**Values of electron affinity and minimum direct gap for films that contain tellurium**

Calculations with HSE06 in VASP gave electron affinity and minimum direct gap for 13 films that contain tellurium. The table collects the results. These calculations start from structures relaxed with PBEsol.

```
crystal	crystal structure	film	electron affinity (eV)	minimum direct gap (eV)
ZnCdTeSe(11-20)	R3m	8.6 Å	3.6	2.426
MgTe(11-20)	–	9 Å, Te at the surface	3.0	3.515
Ge4SnTe4S(11-20)	R3m	8.4 Å	3.8	1.162
BaSrTe2(110)	–	9 Å, Ba at the surface	2.1	2.386
Mg4TeSeS2(11-20)	P3m1	6.3 Å	2.8	3.461
Sn2Sb2Te4Se(010)	Cm	12.2 Å	4.0	0.577
SnPb2TeSe2(010)	Immm	13.1 Å	3.5	0.899
Mg2Zn2TeSe3(11-20)	–	8 Å, Te at the surface	3.2	3.179
Cd2TeS(11-20)	P3m1	6.5 Å	3.5	2.643
Ge3Te2S(010)	Cm	8.1 Å	3.9	1.194
Mg2TeS(11-20)	P3m1	10.7 Å	2.9	3.256
InTe(101)	I4/mcm	5.4 Å	3.9	1.036
Pb4TeSe2S(110)	P4mm	9.2 Å	3.6	1.049
```

At 4.0 eV, Sn2Sb2Te4Se(010) has the largest electron affinity in the table. At the other end stands BaSrTe2(110), with 2.1 eV. The table shows a tendency. As the minimum direct gap grows, the electron affinity mostly falls. The tendency fails for Ge3Te2S(010) and SnPb2TeSe2(010). The minimum direct gap is 1.194 eV for Ge3Te2S(010) and 0.899 eV for SnPb2TeSe2(010). The electron affinity is 3.9 eV for Ge3Te2S(010) and 3.5 eV for SnPb2TeSe2(010), so that of Ge3Te2S(010) is larger. The comparison of MgTe(11-20) with BaSrTe2(110) gives one more exception. The minimum direct gap is 3.515 eV for MgTe(11-20) and 2.386 eV for BaSrTe2(110), so MgTe(11-20) has the larger value. The electron affinity is 3.0 eV for MgTe(11-20) and 2.1 eV for BaSrTe2(110), which makes it larger for MgTe(11-20).